### Computed refractive index, formation energy and minimum direct gap for crystals that contain oxygen

The table lists the refractive index, formation energy and minimum direct gap of 6 crystals that contain oxygen, calculated with r2SCAN in the unnamed plane-wave code.

```
crystal              long-wavelength refractive index  formation energy (eV/atom)  minimum direct gap (eV)
TiO2 (Pbcn)                                       2.6                       −3.32                     3.08
ZrO2 (Pca2_1)                                     2.2                       −3.73                     4.52
La2MgSiO6 (R-3)                                   2.1                       −3.44                     4.64
ZrSiO4 (I4_1/amd)                                 2.0                       −3.43                     5.46
Li2O (antifluorite)                               1.7                       −1.98                     6.20
Na2SO4 (Fddd)                                     1.5                       −1.97                     5.96
```

Where the formation energy is higher, the refractive index is mostly lower. The tendency does not hold for TiO2 and La2MgSiO6: the formation energy of TiO2 is higher (−3.32 eV/atom against −3.44 eV/atom), but its refractive index, 2.6, is higher than that of La2MgSiO6, 2.1. The formation energy ranges from −3.73 eV/atom for ZrO2 to −1.97 eV/atom for Na2SO4.